## Results for crystals that contain fluorine: elastic constant C44 and transverse speed of sound

Here we collect elastic constant C44 and transverse speed of sound of 13 crystals that contain fluorine, each value calculated with PET-OMAD-S using UPET 0.3.1.

```json
[
  {"crystal": "HgF2 (fluorite)", "C44 (GPa)": 1, "transverse speed of sound (km/s)": 0.86},
  {"crystal": "AgHF2 (R-3m)", "C44 (GPa)": 4, "transverse speed of sound (km/s)": 0.93},
  {"crystal": "PbBrF (P4/nmm)", "C44 (GPa)": 18, "transverse speed of sound (km/s)": 1.46},
  {"crystal": "CsF (rock salt)", "C44 (GPa)": 8, "transverse speed of sound (km/s)": 1.52},
  {"crystal": "CdPtF6 (R-3)", "C44 (GPa)": 27, "transverse speed of sound (km/s)": 1.52},
  {"crystal": "Ag2F (CdI2 type)", "C44 (GPa)": 17, "transverse speed of sound (km/s)": 1.68},
  {"crystal": "NaSbF6 (Fm-3m)", "C44 (GPa)": 4, "transverse speed of sound (km/s)": 1.77},
  {"crystal": "SrAgTeF (P4/nmm)", "C44 (GPa)": 23, "transverse speed of sound (km/s)": 1.80},
  {"crystal": "CaAgTeF (P4/nmm)", "C44 (GPa)": 25, "transverse speed of sound (km/s)": 1.94},
  {"crystal": "Rb2NaInF6 (Fm-3m)", "C44 (GPa)": 19, "transverse speed of sound (km/s)": 2.27},
  {"crystal": "SrZnAsF (P4/nmm)", "C44 (GPa)": 33, "transverse speed of sound (km/s)": 2.38},
  {"crystal": "GaF3 (R-3c)", "C44 (GPa)": 62, "transverse speed of sound (km/s)": 3.15},
  {"crystal": "ZrSF2 (P4/mmm)", "C44 (GPa)": 21, "transverse speed of sound (km/s)": 3.59}
]
```

The transverse speed of sound and the elastic constant C44 tend to rise together here: a higher transverse speed of sound usually comes with a higher elastic constant C44. Compare Rb2NaInF6 with CdPtF6: the transverse speed of sound of Rb2NaInF6 is higher (2.27 km/s against 1.52 km/s), and still its elastic constant C44 is lower, at 19 GPa against 27 GPa. The comparison of NaSbF6 with PbBrF yields a further exception. Here NaSbF6 shows the higher transverse speed of sound, 1.77 km/s against 1.46 km/s for PbBrF, and still its elastic constant C44 is lower, namely 4 GPa rather than 18 GPa. The transverse speed of sound is highest for ZrSF2 (3.59 km/s) and lowest for HgF2 (0.86 km/s).